Each row of the table is one of 8 elemental crystals, with its volume per atom and density as obtained from r2SCAN calculations in VASP.

| crystal | volume per atom (Å³) | density (g/cm³) |
|---|---|---|
| Bi (P2/m) | 34.29 | 10.12 |
| Sb (Pm-3n) | 27.73 | 7.29 |
| Ge (Cmmm) | 18.68 | 6.46 |
| Nb (fcc) | 18.67 | 8.26 |
| Ga (I-43d) | 17.89 | 6.47 |
| Ti (P3_121) | 17.31 | 4.59 |
| Si (Cmce) | 16.79 | 2.78 |
| Os (Pm-3n) | 14.56 | 21.70 |

At 34.29 Å³, the volume per atom of Bi is the largest in this set, while Os has the smallest volume per atom, 14.56 Å³. The values in the table do not show any clear tendency linking the density with the volume per atom. Density is the mean atomic mass divided by the volume per atom. With the mass in u and the volume in Å³, multiplying the quotient by 1.6605 gives the density in g/cm³.